# A look at minimum direct gaps in crystals of space group R3m

None of the numbers below were measured. The minimum direct gaps of these 12 crystals of space group R3m were calculated with rSCAN in VASP. The crystal structures were relaxed beforehand with r2SCAN, a different method from the one used for these values. Mean atomic masses need no calculations of this kind, since the formula fixes them.

| crystal | minimum direct gap (eV) | mean atomic mass (u) |
|---|---|---|
| Ti2Si3C5 | 1.3 | 24.00 |
| ScAlN2 | 3.6 | 24.99 |
| ZrSiC2 | 1.3 | 35.83 |
| Al2Ga2InN5 | 1.4 | 37.83 |
| B5SbAs2P2 | 1.9 | 38.76 |
| B7Sb3P4 | 1.2 | 40.35 |
| InBP2 | 0.5 | 46.89 |
| Si3Sn | 0.6 | 50.74 |
| AlInAsP | 1.2 | 61.92 |
| Al2In3As3P2 | 1.0 | 68.51 |
| Ga2In3As3P2 | 0.5 | 77.06 |
| Zn2CdHgTe4 | 0.6 | 119.27 |

Here mean atomic mass and minimum direct gap pull in opposite directions. Where the mean atomic mass is higher, the minimum direct gap is usually smaller. The trend does not hold for Al2In3As3P2 and InBP2. With 68.51 u against 46.89 u, Al2In3As3P2 is the one whose mean atomic mass is higher, but its minimum direct gap is larger (1.0 eV against 0.5 eV). The comparison of B5SbAs2P2 with Ti2Si3C5 also goes against the trend. The mean atomic mass of B5SbAs2P2 is higher (38.76 u versus 24.00 u), while its minimum direct gap (1.9 eV) is larger than that of Ti2Si3C5 (1.3 eV). On average, the minimum direct gap is 1.8 eV for the 4 crystals that contain aluminium and 1.0 eV for the others.